The table holds calculated mean nearest-neighbour distance and elastic constant C11 of 6 crystals of space group Pm-3m that contain sulfur. Method: PET-OMAD-S. Program: UPET 0.3.1.

| crystal | mean nearest-neighbour distance (Å) | C11 (GPa) |
|---|---|---|
| S | 2.53 | 134 |
| Ca3SnS | 2.84 | 105 |
| Ca3SiS | 2.80 | 125 |
| Ca3GeS | 2.81 | 112 |
| Na3SI | 2.85 | 48 |
| SrCa3S | 3.05 | 37 |

In this table, the ranking by mean nearest-neighbour distance is the exact reverse of the ranking by elastic constant C11. The mean nearest-neighbour distance is largest for SrCa3S (3.05 Å) and smallest for S (2.53 Å). Going down the group, the mean nearest-neighbour distance rises steadily: Ca3SiS 2.80 Å, Ca3GeS 2.81 Å, Ca3SnS 2.84 Å.